The table covers 13 films with (010) faces. Its columns give the ionisation energy, electron affinity and minimum direct gap. Every value comes from a calculation with PBEsol in GPAW. The crystal structures were relaxed beforehand with PBE.

| crystal | crystal structure | film | ionisation energy (eV) | electron affinity (eV) | minimum direct gap (eV) |
|---|---|---|---|---|---|
| ScGaN2(010) | Pmmn | 9.0 Å | 4.3 | 2.743 | 1.779 |
| Cd4Te3Se(010) | Cm | 4.6 Å | 5.6 | 3.295 | 2.345 |
| AlGa3AsP3(010) | Cm | 3.9 Å | 5.6 | 3.635 | 2.125 |
| Zn2Cd3S5(010) | Cm | 4.0 Å | 6.1 | 3.654 | 2.444 |
| Zn3Be3Se2S4(010) | Cm | 5.6 Å | 6.3 | 3.658 | 2.623 |
| Zn3Te2S(010) | Cm | 6.3 Å | 5.3 | 3.743 | 1.565 |
| HfTiO4(010) | P2_1/m | 7.3 Å | 7.4 | 3.981 | 3.525 |
| AlGa2InP4(010) | Cm | 9.9 Å | 5.5 | 4.009 | 1.667 |
| CuSbSe2(010) | Pnma | 6.1 Å | 4.8 | 4.067 | 0.826 |
| Cd3TeSeS(010) | Imm2 | 11.1 Å | 5.4 | 4.452 | 0.985 |
| ZnGeN2(010) | Pna2_1 | 9.7 Å | 6.1 | 4.535 | 1.553 |
| ZnHg2Se2S(010) | Cm | 8.5 Å | 5.6 | 4.678 | 0.955 |
| AlGaInP3(010) | Imm2 | 6.0 Å | 5.4 | 4.945 | 0.765 |

In minimum direct gap, HfTiO4(010) leads the table with 3.525 eV. AlGaInP3(010) comes last with 0.765 eV. Where the electron affinity is larger, the minimum direct gap is mostly smaller. HfTiO4(010) is an exception. Its electron affinity is larger than that of ScGaN2(010), 3.981 eV against 2.743 eV. Yet its minimum direct gap is larger, 3.525 eV against 1.779 eV. The electron affinity is almost equal for HfTiO4(010) (3.981 eV) and AlGa2InP4(010) (4.009 eV). The minimum direct gap is not: 3.525 eV for HfTiO4(010), 1.667 eV for AlGa2InP4(010).